## Calculated surface energy, ionisation energy and band gap for films that contain silicon

We look at 9 films that contain silicon in this table. The surface energy, ionisation energy and band gap were calculated with r2SCAN, using GPAW 26.7.0.

```
crystal            crystal structure   film  surface energy (J/m²)  ionisation energy (eV)  band gap (eV)
MgSiN2(11-20)                   R-3m  8.5 Å                  2.147                     4.8            3.0
WSiC2(11-20)                     R3m  6.2 Å                  2.048                     4.7            0.2
TiSiC2(11-20)                   P3m1  9.7 Å                  1.992                     4.3            1.1
SiGeO4(001)                     P2/c  7.0 Å                  1.780                     7.5            3.6
HfSiC2(11-20)                    R3m  9.8 Å                  1.513                     3.8            1.0
SnSiO4(010)                 P2_12_12  7.4 Å                  1.192                     7.3            2.3
SiO2(001)                       C2/c  3.4 Å                  0.934                     8.7            5.7
Si3Ge2SnC2(11-20)               P3m1  3.6 Å                  0.730                     5.1            1.2
Rb2SiF6(110)                   Fm-3m  9.1 Å                  0.209                     8.5            7.6
```

The largest band gap belongs to Rb2SiF6(110) (7.6 eV). The smallest band gap belongs to WSiC2(11-20) (0.2 eV). In most cases a higher ionisation energy goes with a larger band gap.

The tendency does not always hold. For WSiC2(11-20) the ionisation energy is 4.7 eV, for TiSiC2(11-20) it is 4.3 eV. The band gap of WSiC2(11-20) is 0.2 eV, which is smaller than the 1.1 eV of TiSiC2(11-20). The mean band gap is 0.9 eV for the 4 crystals that contain carbon. It is 4.4 eV for all the others.